### Films with (001) faces: work function and density of states near the Fermi level

Below are the work function and density of states near the Fermi level of 10 films with (001) faces. All values come from calculations with PBE in VASP. The crystal structures had been relaxed with PBEsol before these calculations.

```
crystal,crystal structure,film,work function (eV),DOS within 0.2 eV of the Fermi level (states/eV per atom)
MoSi2(001),I4/mmm,3.9 Å,4.39,1.259
Fe(001),bcc,12.9 Å,3.94,1.163
Ti2N(001),rutile,6.0 Å,3.16,1.074
Al2CoNi(001),P2_1,4.6 Å,4.61,0.750
TiB(001),Pnma,9.1 Å,3.66,0.726
CoCuTe4(001),P2_1/c,9.5 Å,4.54,0.670
Ta2MoSi6(001),C222,19.6 Å,3.96,0.497
InTe(001),rock salt,9.2 Å,4.30,0.398
TiN(001),rock salt,12.6 Å,2.86,0.357
LaC2(001),–,"13 Å, C at the surface",3.98,0.332
```

The work function gives no clear indication of the density of states near the Fermi level here. The highest density of states near the Fermi level in the table belongs to MoSi2(001) (1.259 states/eV per atom), the lowest to LaC2(001) (0.332 states/eV per atom).